Table of estimated Vickers hardness and bulk modulus for crystals that contain arsenic

The table contains 13 crystals that contain arsenic together with their estimated Vickers hardness and bulk modulus, which were calculated with PET-OMat-S+D3(BJ) in UPET. Whether each of these crystals can be made was not shown by these calculations, and a few of them exist only on paper.

```
crystal               estimated Vickers hardness (GPa)  bulk modulus (GPa)
Al3In3SbAs3P2 (P31m)                              4.62                63.3
Al2GaInSbAsP2 (Cm)                                4.17                63.6
AlGaInAs3 (Cm)                                    4.87                63.2
AlGa4As5 (I-4)                                    6.00                67.7
In5As4P (Cm)                                      3.97                55.5
AlGa2AsP2 (Cm)                                    6.88                78.3
In3SbAs2 (Cm)                                     3.32                49.3
GaIn4AsP4 (Cm)                                    4.88                64.4
InAs (wurtzite)                                   3.72                52.8
In8As7P (R3)                                      3.83                54.5
AlGaInAs3 (P1)                                    4.93                63.8
Al3AsP2 (Imm2)                                    6.62                83.2
Al5Ga3Sb3As5 (Cm)                                 5.20                62.2
```

I found that a higher bulk modulus usually went together with a higher estimated Vickers hardness. This did not hold for Al2GaInSbAsP2 and Al5Ga3Sb3As5. The bulk modulus of Al2GaInSbAsP2 was higher, 63.6 GPa against 62.2 GPa, yet its estimated Vickers hardness was lower, 4.17 GPa against 5.20 GPa. Averaged over the 9 crystals that contain indium, the bulk modulus was 58.9 GPa. For the other crystals it was 72.8 GPa. The highest bulk modulus in the table was found for Al3AsP2, at 83.2 GPa, while the lowest bulk modulus was that of In3SbAs2, at 49.3 GPa.